Listed below are 9 crystals that contain tantalum with their net spin moment per atom and density of states near the Fermi level, as computed with r2SCAN in VASP 6.6.1. Structural relaxation preceded these calculations and was performed with PBE.

```
crystal       structure  net moment per atom (μB)  DOS within 0.2 eV of the Fermi level (states/eV per atom)
Ta2Cr3CN4          P3m1                      0.17                                                      0.472
TaFePb2S6         Fm-3m                      0.50                                                      0.283
TaCrN2             Imm2                      0.25                                                      0.345
TaCo2       cubic Laves                      1.03                                                      0.763
TaCo4W            F-43m                      1.19                                                      0.912
TaFePb2Se6        Fm-3m                      0.49                                                      0.429
TaNbCoRu5          Pmm2                      0.12                                                      1.025
LaTaVO6            P312                      0.11                                                      0.726
TaCoW              P3m1                      0.48                                                      0.959
```

In this table the net spin moment per atom and the density of states near the Fermi level show no clear relation. The 4 crystals that contain cobalt have a mean net spin moment per atom of 0.70 μB, the others a mean of 0.30 μB. The net spin moment per atom is largest for TaCo4W, at 1.19 μB, and smallest for LaTaVO6, at 0.11 μB.